Using SIESTA with PBEsol, we calculated the densities of states near the Fermi level of 8 crystals of space group Fmm2, and the results are collected in the table. Geometries come from an earlier relaxation with r2SCAN. Only the formula is needed for the mean atomic mass, so it is not a result of the calculations.

| crystal | mean atomic mass (u) | DOS within 0.2 eV of the Fermi level (states/eV per atom) |
|---|---|---|
| Ti3MoSi2 | 49.3 | 0.778 |
| V3MoSi2 | 50.8 | 1.071 |
| TiTa3Si2 | 107.8 | 0.615 |
| ZrTa3Si2 | 115.0 | 0.591 |
| Ta3NbSi2 | 115.3 | 0.590 |
| Ta3MoSi2 | 115.8 | 0.793 |
| HfTa3Si2 | 129.6 | 0.569 |
| TaW3Mo | 165.7 | 0.425 |

V3MoSi2 has the highest density of states near the Fermi level in the table, at 1.071 states/eV per atom, and TaW3Mo the lowest, at 0.425 states/eV per atom. Crystals with a higher mean atomic mass mostly have a lower density of states near the Fermi level, though there are exceptions. Ta3MoSi2 and TiTa3Si2 run against this tendency: Ta3MoSi2 has the higher mean atomic mass of the two (115.8 u against 107.8 u), yet its density of states near the Fermi level is higher (0.793 states/eV per atom against 0.615 states/eV per atom). Along the series TiTa3Si2 0.615 states/eV per atom, ZrTa3Si2 0.591 states/eV per atom, HfTa3Si2 0.569 states/eV per atom, only one element changes, moving down its group, and the density of states near the Fermi level falls at each step. The 4 crystals that contain molybdenum have a mean density of states near the Fermi level of 0.767 states/eV per atom, the others one of 0.591 states/eV per atom.